Band gap and effective electron mass results for crystals of space group Pm that contain oxygen

The following band gap and effective electron mass values were obtained from GPAW calculations with PBEsol. The set comprised 9 crystals of space group Pm that contain oxygen.

```
crystal	band gap (eV)	electron mass (mₑ)
Mg3Cd5O8	0.54	0.159
Mg2ZnCdS3O	1.21	0.212
Mg2ZnCdSO3	0.72	0.223
Mg2ZnCdO4	1.41	0.245
Y2Au2S3O	1.59	0.471
NaTlH2O2	1.86	0.588
BaCaTi2O6	2.09	0.660
LaLuY2O6	3.95	1.118
TaNbVSbO10	1.23	1.513
```

The largest band gap in the table belonged to LaLuY2O6, at 3.95 eV, and the smallest to Mg3Cd5O8, at 0.54 eV. Crystals with a larger effective electron mass generally had a larger band gap as well.

TaNbVSbO10 and NaTlH2O2 went against this trend. TaNbVSbO10 had the larger effective electron mass of the two (1.513 mₑ against 0.588 mₑ), yet its band gap was smaller: 1.23 eV against 1.86 eV. Of the entries, 4 contain cadmium. Their mean band gap was 0.97 eV, against 2.14 eV for the others.